### Minimum direct gaps of crystals that contain lead from calculation

I ran WC calculations in FLEUR MaX-R8.1 for 15 crystals that contain lead, and the table gives the minimum direct gaps that came out of them. The geometries were fixed in advance by a relaxation with r2SCAN, and these calculations used them as they were. Unlike the other columns, the mean atomic mass follows from the formula alone.

| crystal | structure | mean atomic mass (u) | minimum direct gap (eV) |
|---|---|---|---|
| Pb3Te2Se | P-3m1 | 159.30 | 0.6 |
| SrZr2PbO6 | Amm2 | 57.33 | 3.6 |
| PbTe | rock salt | 167.40 | 0.7 |
| Pb2SeS | P4/mmm | 131.36 | 0.2 |
| Pb3Se2S | P-3m1 | 135.27 | 0.3 |
| CsPbCl3 | cubic perovskite | 89.29 | 2.0 |
| PbClF | P4/nmm | 87.22 | 3.3 |
| HfTiPb2O6 | Imm2 | 73.68 | 2.7 |
| MgPbSeS | Pmm2 | 85.63 | 1.7 |
| CdPbTe2 | P3m1 | 143.70 | 1.2 |
| CsPbBr3 | Pnma | 115.96 | 2.9 |
| SrZr2PbO6 | Cmmm | 57.33 | 3.1 |
| SrZr2PbO6 | P4/mmm | 57.33 | 3.1 |
| HfTiPb2O6 | P4mm | 73.68 | 2.8 |
| Ca3PbF8 | Pm-3m | 39.95 | 5.6 |

As a tendency, the minimum direct gap falls as the mean atomic mass rises in this table. The tendency does not hold for PbTe and Pb2SeS. The mean atomic mass of PbTe is 167.40 u and that of Pb2SeS is 131.36 u, but the minimum direct gap of PbTe, 0.7 eV, is larger than the 0.2 eV of Pb2SeS. The same kind of exception occurs with CsPbBr3 and MgPbSeS. Although CsPbBr3 has a higher mean atomic mass (115.96 u, versus 85.63 u for MgPbSeS), its minimum direct gap is larger, namely 2.9 eV versus 1.7 eV. I find the largest minimum direct gap for Ca3PbF8, 5.6 eV, and the smallest for Pb2SeS, 0.2 eV. The mean minimum direct gap is 0.7 eV for the 4 crystals that contain selenium and 2.8 eV for all other crystals here.